### Results for crystals that contain tantalum: mean nearest-neighbour distance, density and formation energy

The table lists the mean nearest-neighbour distance, density and formation energy of 9 crystals that contain tantalum, calculated with PBE in VASP. Mean atomic masses come directly from the formulas, not from the calculations.

| crystal | structure | mean nearest-neighbour distance (Å) | density (g/cm³) | mean atomic mass (u) | formation energy (eV/atom) |
|---|---|---|---|---|---|
| Sr2TaSnO6 | P4/mmm | 2.201 | 6.64 | 57.09 | -2.523 |
| RbTaO3 | Amm2 | 2.126 | 7.61 | 62.88 | -2.581 |
| TiTaCo2Si2 | P2_1/m | 2.395 | 8.46 | 67.14 | -0.767 |
| Ta3Nb3P4N2 | C2 | 2.410 | 9.38 | 81.12 | -0.787 |
| TaNb5N6 | P-6m2 | 2.212 | 9.42 | 60.79 | -1.138 |
| TaNb2WGe4 | R3m | 2.587 | 9.72 | 105.14 | 0.188 |
| TaAl2W | P3m1 | 2.812 | 10.45 | 104.69 | 0.081 |
| TiTa | P4/mmm | 2.799 | 10.61 | 114.41 | 0.122 |
| TaAlW4Mo2 | P4/mmm | 2.753 | 14.59 | 141.90 | 0.058 |

- Sorting by mean nearest-neighbour distance roughly sorts by density too: a larger mean nearest-neighbour distance mostly goes with a higher density.
- TaAl2W and TaAlW4Mo2 break the pattern. TaAl2W has the larger mean nearest-neighbour distance, 2.812 Å to 2.753 Å, but its density is lower, 10.45 g/cm³ to 14.59 g/cm³.
- Of all entries, TaAl2W reaches the largest mean nearest-neighbour distance with 2.812 Å, while RbTaO3 stays at 2.126 Å, the smallest value listed.

Some of these crystals exist only on paper, and calculations of this kind cannot tell whether they can be made.